**Table of maximum zone-centre phonon frequency without LO shift and band gap for crystals of space group I-4m2 that contain tin**

For 9 crystals of space group I-4m2 that contain tin, the table gives the maximum zone-centre phonon frequency without LO shift and band gap as calculated with PBE. The calculations were run in CP2K.

| crystal | max. phonon at Γ, no LO shift (cm⁻¹) | band gap (eV) |
|---|---|---|
| SiSn | 397.09 | 0.000 |
| SnSiO4 | 807.01 | 1.544 |
| Hf2SiSnO8 | 912.96 | 3.405 |
| TiSnS4 | 367.54 | 0.335 |
| Si3GeSn2 | 357.14 | 0.199 |
| Si4SnC5 | 868.00 | 1.317 |
| LaPdRuSn2 | 206.70 | 0.000 |
| TiSnSe4 | 308.97 | 0.000 |
| Si2Sn | 427.58 | 0.298 |

In this table, a larger band gap mostly goes along with a higher maximum zone-centre phonon frequency without LO shift. SiSn and Si3GeSn2 are one counterexample. The band gap of Si3GeSn2 (0.199 eV) is larger than that of SiSn (0.000 eV), but the maximum zone-centre phonon frequency without LO shift of Si3GeSn2 (357.14 cm⁻¹) is lower than that of SiSn (397.09 cm⁻¹).

Band gaps calculated with PBE are usually smaller than measured ones.